Calculated minimum direct gaps for crystals that contain hydrogen

Let us work through a set of 9 crystals that contain hydrogen. Their minimum direct gaps were calculated with VASP 6.6.1 at the HSE06 level and are listed below. The atomic positions and cell shapes were taken from a relaxation with PBEsol. Note the difference in kind here: the mean atomic mass comes from the formula alone, not from the calculations.

| crystal | structure | minimum direct gap (eV) | mean atomic mass (u) |
|---|---|---|---|
| NaBH4 | P4_2/nmc | 7.58 | 6.3 |
| KHClF | Ima2 | 6.69 | 23.6 |
| RbHO | P2_1/m | 5.06 | 34.2 |
| BaHF | half-Heusler | 5.03 | 52.4 |
| KCuH2O2 | C2 | 4.53 | 22.8 |
| KH | rock salt | 4.52 | 20.1 |
| RbH | rock salt | 3.92 | 43.2 |
| AgH | wurtzite | 2.86 | 54.4 |
| MgGeH6 | R-3 | 1.70 | 12.9 |

The minimum direct gap ranges from 1.70 eV for MgGeH6 up to 7.58 eV for NaBH4. If we sort the crystals by minimum direct gap, the mean atomic mass values come out in no recognisable order.